### Table of electron affinity, ionisation energy and band gap for films with (100) faces

The table lists electron affinity, ionisation energy and band gap for 9 films with (100) faces, all calculated with LDA in SIESTA 5.4.2. Relaxation of the structures was done separately, with r2SCAN, ahead of these runs.

```
crystal        crystal structure    film  electron affinity (eV)  ionisation energy (eV)  band gap (eV)
Ca4Bi2O(100)              I4/mmm   9.4 Å                    2.37                   2.836            0.5
CsAg3S2(100)                C2/m   7.3 Å                    3.33                   4.272            0.9
SiC(100)                    C2/m  19.9 Å                    3.74                   4.308            0.6
Ga2InSb3(100)              I-4m2   8.8 Å                    4.08                   4.585            0.5
Na3BiO4(100)               I-42m   5.2 Å                    4.09                   5.770            1.7
Cd5Se2S3(100)              I-4m2   4.2 Å                    4.00                   6.054            2.1
KNa2AsO4(100)              I-42m   8.6 Å                    3.13                   6.235            3.1
ZrO2(100)                   C2/m  19.0 Å                    3.04                   7.188            4.2
TaAlO4(100)                 C2/m   5.8 Å                    3.75                   7.881            4.1
```

Sorting by band gap roughly sorts by ionisation energy as well, with a larger band gap usually meaning a higher ionisation energy. An exception is CsAg3S2(100) against Ga2InSb3(100). Its band gap is larger (0.9 eV against 0.5 eV), yet its ionisation energy is lower (4.272 eV against 4.585 eV). Mean band gap: 2.7 eV for the 5 crystals that contain oxygen, 1.0 eV for all others.